## Computed values for films with (10-11) faces: ionisation energy, electron affinity, minimum direct gap and mean nearest-neighbour distance

Here we have 20 films with (10-11) faces. For each one the table gives the ionisation energy, electron affinity, minimum direct gap and mean nearest-neighbour distance. These are calculated values, from PBEsol runs in VASP.

| crystal | crystal structure | film | ionisation energy (eV) | electron affinity (eV) | minimum direct gap (eV) | mean nearest-neighbour distance (Å) |
|---|---|---|---|---|---|---|
| Rb2CO3(10-11) | P6_3/mcm | 6.1 Å | 3.316 | 0.8 | 2.5 | 1.7609 |
| La2O3(10-11) | P-3m1 | 8.9 Å | 2.350 | 1.0 | 1.4 | 2.2735 |
| Li2ZrN2(10-11) | P-3m1 | 7.5 Å | 3.390 | 2.4 | 1.3 | 1.9397 |
| Na3Sb(10-11) | P6_3/mmc | 8.3 Å | 2.788 | 2.5 | 0.3 | 3.1261 |
| NaNbO3(10-11) | R-3 | 8.9 Å | 6.442 | 2.6 | 4.0 | 1.9552 |
| BeF2(10-11) | P6_222 | 13.3 Å | 8.846 | 2.8 | 6.1 | 1.5176 |
| SrCd2As2(10-11) | P-3m1 | 6.8 Å | 3.909 | 3.2 | 0.7 | 2.7398 |
| BaCd2Sb2(10-11) | P-3m1 | 11.0 Å | 3.788 | 3.3 | 0.7 | 2.9399 |
| Ti2O3(10-11) | R-3c | 4.2 Å | 3.694 | 3.4 | 0.3 | 1.8652 |
| LuInO3(10-11) | R-3 | 9.2 Å | 5.123 | 3.5 | 1.8 | 2.0992 |
| SrCd2Sb2(10-11) | – | 7 Å, Sr at the surface | 4.175 | 3.5 | 0.8 | 2.9324 |
| Al2O3(10-11) | R-3c | 3.9 Å | 7.046 | 3.7 | 3.5 | 1.7314 |
| CaCd2Sb2(10-11) | – | 7 Å, Ca at the surface | 4.461 | 3.8 | 0.7 | 2.9241 |
| CaZn2Sb2(10-11) | P-3m1 | 6.8 Å | 4.294 | 3.8 | 0.8 | 2.7099 |
| CaZn2P2(10-11) | P-3m1 | 6.1 Å | 4.839 | 3.9 | 0.9 | 2.4165 |
| SrZn2Sb2(10-11) | P-3m1 | 10.4 Å | 4.176 | 3.9 | 0.5 | 2.7635 |
| TiO2(10-11) | P6_222 | 7.8 Å | 7.914 | 4.5 | 3.5 | 1.8077 |
| Ga2O3(10-11) | R-3c | 6.2 Å | 7.891 | 5.1 | 2.8 | 1.8807 |
| GaInO3(10-11) | R-3 | 8.6 Å | 6.459 | 5.3 | 1.2 | 1.9231 |
| GeS2(10-11) | P3_221 | 8.0 Å | 6.279 | 5.6 | 0.7 | 2.2003 |

Now compare minimum direct gap and mean nearest-neighbour distance. Crystals with a larger minimum direct gap mostly have a smaller mean nearest-neighbour distance. This is a tendency, not a strict rule. The trend does not hold for every pair. Compare CaZn2P2(10-11) with Ti2O3(10-11). The minimum direct gap of CaZn2P2(10-11) is 0.9 eV, that of Ti2O3(10-11) is 0.3 eV. But the mean nearest-neighbour distance of CaZn2P2(10-11) is larger, at 2.4165 Å against 1.8652 Å. The mean minimum direct gap is 0.6 eV for the 6 crystals that contain antimony. It is 2.2 eV for the others in the table.